This table covers 15 films with (001) faces. For each, it gives the density of states near the Fermi level and net spin moment per atom, calculated with LDA in VASP 6.6.1. We used structures relaxed with PBE.

| crystal | crystal structure | film | DOS within 0.2 eV of the Fermi level (states/eV per atom) | net moment per atom (μB) |
|---|---|---|---|---|
| Ni2Cu3Au(001) | – | 13 Å, Ni at the surface | 1.03 | 0.2 |
| MnFeO2(001) | I4_1/amd | 8.9 Å | 0.74 | 2.1 |
| Fe(001) | bcc | 5.7 Å | 1.67 | 2.7 |
| Ti3Al2Cu(001) | P2/m | 6.8 Å | 1.40 | 0.0 |
| Fe5Ni7Ru2(001) | – | 9 Å, Ru at the surface | 1.55 | 1.3 |
| Co(001) | Fd-3m | 7.6 Å | 1.38 | 1.7 |
| FeGe(001) | P2_13 | 7.0 Å | 1.00 | 0.8 |
| MnFe2CoNi2(001) | P2/m | 6.1 Å | 0.98 | 2.0 |
| FeNi(001) | – | 9 Å, Fe at the surface | 1.16 | 1.7 |
| Ti3Se2S(001) | – | 9 Å, S at the surface | 1.37 | 0.1 |
| FeB(001) | Pnma | 6.0 Å | 0.68 | 0.8 |
| Cr3Fe2B5(001) | – | 7 Å, Fe at the surface | 0.73 | 0.3 |
| MnGe(001) | P2_13 | 9.5 Å | 0.82 | 1.0 |
| SrMnPbO4(001) | – | 12 Å, Pb at the surface | 0.17 | 0.4 |
| Ti3Se2O4(001) | – | 9 Å, Se at the surface | 0.50 | 0.1 |

The net spin moment per atom ranges from 0.0 μB for Ti3Al2Cu(001) to 2.7 μB for Fe(001). No clear trend connects the net spin moment per atom with the density of states near the Fermi level in this set. The mean net spin moment per atom is 0.1 μB among the 3 crystals that contain titanium and 1.2 μB among the remaining ones.